### Table of density of states near the Fermi level and elastic constant C44 for crystals that contain niobium

The table below lists the density of states near the Fermi level and elastic constant C44 of 6 crystals that contain niobium, as I calculated them with PBEsol in the unnamed code.

| crystal | structure | DOS within 0.2 eV of the Fermi level (states/eV per atom) | C44 (GPa) |
|---|---|---|---|
| NbC | rock salt | 0.361 | 170.3 |
| Nb2GaC | P6_3/mmc | 0.424 | 145.2 |
| NbMoSiC | P-6m2 | 0.464 | 194.7 |
| NbAlCu2 | P4/mmm | 0.627 | 124.3 |
| NbPt8 | I4/mmm | 0.867 | 125.4 |
| Nb8Ru | I4/mmm | 0.875 | 47.1 |

I find that a higher density of states near the Fermi level usually goes with a lower elastic constant C44 here. The tendency does not hold for NbMoSiC and NbC. The density of states near the Fermi level of NbMoSiC is higher (0.464 states/eV per atom against 0.361 states/eV per atom), but its elastic constant C44 (194.7 GPa) is higher than that of NbC (170.3 GPa).